Calculated values of electron affinity and ionisation energy for films with (001) faces

Calculations with PBE in Quantum ESPRESSO were made for 7 films with (001) faces, and the electron affinity and ionisation energy obtained from them are listed below.

| crystal | crystal structure | film | electron affinity (eV) | ionisation energy (eV) |
|---|---|---|---|---|
| NiWO4(001) | P2/c | 9.9 Å | 6.71 | 7.3 |
| Ge(001) | P4_32_12 | 8.9 Å, H-capped | 3.84 | 5.1 |
| TlBr(001) | rock salt | 10.2 Å | 2.89 | 5.5 |
| ScAlInN3(001) | – | 13 Å, In at the surface | 2.94 | 3.3 |
| BiS2(001) | C2/m | 22.0 Å | 3.87 | 5.1 |
| Al2Ga2SiO8(001) | C2/m | 7.5 Å | 5.08 | 6.6 |
| CdSbS2Cl(001) | Pnma | 6.4 Å | 4.37 | 5.6 |

As a tendency, the electron affinity increased along with the ionisation energy across the table. This did not hold for TlBr(001) and Ge(001). The ionisation energy of TlBr(001) was higher (5.5 eV against 5.1 eV), while its electron affinity was smaller (2.89 eV against 3.84 eV). The highest ionisation energy in the table was that of NiWO4(001), 7.3 eV, and the lowest was that of ScAlInN3(001), 3.3 eV.